A computational survey of volume per atom, lattice parameter c and minimum direct gap in crystals of space group I-42m

Using Quantum ESPRESSO at the vdW-DF3-opt2 level, I obtained the volume per atom, lattice parameter c and minimum direct gap for 7 crystals of space group I-42m, as tabulated below.

| crystal | volume per atom (Å³) | c (Å) | minimum direct gap (eV) |
|---|---|---|---|
| BeAg2GeS4 | 19.5 | 12.22 | 0.58 |
| MgCu2SnS4 | 20.7 | 10.83 | 0.17 |
| HfBeAg2S4 | 20.9 | 11.48 | 1.86 |
| BeAg2SnS4 | 20.9 | 12.14 | 0.22 |
| Li2CdSnS4 | 22.4 | 11.19 | 1.74 |
| Zn2AlAgSe4 | 23.5 | 11.25 | 1.05 |
| CdAg2SiTe4 | 31.2 | 12.59 | 0.16 |

I find no clear relation between the volume per atom and the lattice parameter c in this set. Of all entries, CdAg2SiTe4 has the largest volume per atom (31.2 Å³) and BeAg2GeS4 the smallest (19.5 Å³).